# Computed minimum direct gaps for crystals of space group R32

For 11 crystals of space group R32 we calculated the minimum direct gaps with LDA, using Quantum ESPRESSO. The results are collected in the table below. Before these calculations, all structures had been relaxed with PBEsol. The mean atomic mass in the table is not a calculated result. It follows directly from the formula.

```
crystal     minimum direct gap (eV)  mean atomic mass (u)
Zr2CdHgS6                       1.1                  68.8
Sc2ZrPbO6                       2.3                  48.4
GaInO3                          1.8                  46.5
LaScO3                          3.9                  46.4
SrSc2HfO6                       2.9                  45.2
BaSc2ZrO6                       3.0                  41.4
SrSc2SnO6                       1.4                  39.2
ScGaO3                          3.9                  32.5
LaSc3B4O12                      4.4                  25.5
ScAlO3                          4.4                  24.0
YSc3B4O12                       4.7                  23.0
```

Of the crystals listed, YSc3B4O12 has the largest minimum direct gap (4.7 eV) and Zr2CdHgS6 has the smallest minimum direct gap (1.1 eV). The table shows an inverse tendency between mean atomic mass and minimum direct gap. A higher mean atomic mass mostly comes with a smaller minimum direct gap. When LaScO3 and SrSc2SnO6 are compared, the tendency is reversed: LaScO3 has the higher mean atomic mass, 46.4 u against 39.2 u, yet its minimum direct gap is larger, 3.9 eV against 1.4 eV. Compare GaInO3 (mean atomic mass 46.5 u) with LaScO3 (mean atomic mass 46.4 u). The mean atomic mass is nearly the same, yet the minimum direct gap is 1.8 eV in one case and 3.9 eV in the other.